Computed density, mean nearest-neighbour distance and formation energy for crystals that contain indium

SevenNet-0 calculations performed in SevenNet provide the density, mean nearest-neighbour distance and formation energy of the 11 crystals that contain indium collected here. The mean atomic mass listed in the table is obtained from the formula and does not depend on the calculations.

| crystal | mean atomic mass (u) | density (g/cm³) | mean nearest-neighbour distance (Å) | formation energy (eV/atom) |
|---|---|---|---|---|
| Al3InCd2O8 (Cm) | 39.18 | 5.5 | 1.9669 | −2.1046 |
| GaInO3 (I4/mcm) | 46.51 | 6.8 | 2.0124 | −1.4857 |
| In2AgN (P4/mmm) | 87.88 | 6.0 | 2.2608 | 0.6913 |
| Ga2In3As3P2 (R3m) | 77.06 | 4.9 | 2.5160 | −0.2587 |
| In2Ag2Se3S (C2) | 89.29 | 5.3 | 2.5821 | −0.4309 |
| AlInSbAs (Pmm2) | 84.62 | 4.7 | 2.6106 | −0.2452 |
| GaInSbAs (Pmm2) | 95.31 | 5.3 | 2.6216 | −0.1894 |
| In3Sb2As (P3m1) | 110.48 | 5.4 | 2.7712 | −0.1416 |
| GaIn4Sb5 (Imm2) | 113.78 | 5.4 | 2.8059 | −0.1178 |
| In2Au (R3m) | 142.20 | 9.8 | 2.8567 | −0.1130 |
| SrIn4 (I4/mmm) | 109.38 | 6.0 | 3.0749 | −0.2940 |

No crystal in the table exceeds the mean nearest-neighbour distance of SrIn4 (3.0749 Å), and none falls below that of Al3InCd2O8 (1.9669 Å). Mean atomic mass and mean nearest-neighbour distance are positively correlated in this set: crystals whose mean atomic mass is higher mostly have a larger mean nearest-neighbour distance. One exception concerns GaIn4Sb5 and SrIn4. The mean atomic mass is higher for GaIn4Sb5 (113.78 u) than for SrIn4 (109.38 u), whereas the mean nearest-neighbour distance is smaller for GaIn4Sb5 (2.8059 Å) than for SrIn4 (3.0749 Å).